Table of density of states near the Fermi level and work function for films that contain yttrium

Each of the 6 films that contain yttrium in the table was calculated with PBEsol in CP2K, and the columns give the resulting density of states near the Fermi level and work function. A prior relaxation with PBE provided the crystal structures for these calculations.

```
crystal,crystal structure,film,DOS within 0.2 eV of the Fermi level (states/eV per atom),work function (eV)
YAs(001),rock salt,11.7 Å,0.1,4.25
YPd2Sb2(100),P4/nmm,8.9 Å,0.4,4.14
YCoCuP2(100),I-4m2,7.7 Å,0.6,3.98
LuYBiAs(11-20),R3m,6.3 Å,0.5,3.95
YPdGe(110),half-Heusler,6.8 Å,0.7,3.60
LaY(10-10),NiAs type,6.4 Å,1.6,3.18
```

Of all entries, LaY(10-10) has the highest density of states near the Fermi level, 1.6 states/eV per atom, and YAs(001) the lowest, 0.1 states/eV per atom. As a tendency, density of states near the Fermi level and work function move in opposite directions across these crystals. The tendency does not hold for YCoCuP2(100) and LuYBiAs(11-20). With 0.6 states/eV per atom against 0.5 states/eV per atom, YCoCuP2(100) leads in density of states near the Fermi level, while its work function of 3.98 eV is larger than the 3.95 eV of LuYBiAs(11-20).